# Calculated maximum atomic spin moment, formation energy and volume per atom of crystals that contain cobalt

This table gives the maximum atomic spin moment, formation energy and volume per atom of 16 crystals that contain cobalt as calculated with PBE in VASP. The densities here are likely to be slightly too low, since PBE usually gives volumes slightly larger than measured.

\begin{tabular}{lrrr}
\hline
crystal & max. spin moment of an atom (μB) & formation energy (eV/atom) & volume per atom (Å³) \\
\hline
Fe2Co3Pd (P3m1) & 2.6 & 0.09 & 12.14 \\
MnCoNi6 (Pmm2) & 3.2 & -0.04 & 11.15 \\
Mn3CoTe4 (C2/m) & 3.8 & -0.08 & 21.54 \\
Sr3Co8C6 (Fmmm) & 0.5 & 0.17 & 11.22 \\
MnCoPt2 (Pmmm) & 3.5 & -0.25 & 13.96 \\
FeCoNi2B2 (Fmm2) & 2.1 & -0.25 & 8.85 \\
TiAlCoAg (P4mm) & 0.5 & -0.28 & 14.64 \\
HfCoSi (Pnma) & 0.0 & -0.85 & 14.46 \\
Sc3CoSiGe (Pnma) & 0.0 & -0.71 & 18.24 \\
CoAs (Pnma) & 0.3 & -0.29 & 13.48 \\
YCoSn4 (Cmmm) & 0.0 & -0.32 & 23.37 \\
Ti3Co2SiP2 (Cmcm) & 0.0 & -0.97 & 13.06 \\
La2VCo16 (R3m) & 1.5 & -0.05 & 13.17 \\
Zr8FeCo3 (C222) & 0.0 & -0.24 & 18.55 \\
Sc3Co4Ge4 (Immm) & 0.0 & -0.62 & 15.04 \\
FeCo2Ni2Ru (Pc) & 2.4 & 0.09 & 11.57 \\
\hline
\end{tabular}

The 3 crystals that contain manganese have a mean maximum atomic spin moment of 3.5 μB, the others one of 0.8 μB. Crystals with a higher formation energy tend to have a larger maximum atomic spin moment as well. Sr3Co8C6 and MnCoPt2 go against this tendency: Sr3Co8C6 has the higher formation energy (0.17 eV/atom against -0.25 eV/atom), yet its maximum atomic spin moment is smaller, 0.5 μB against 3.5 μB.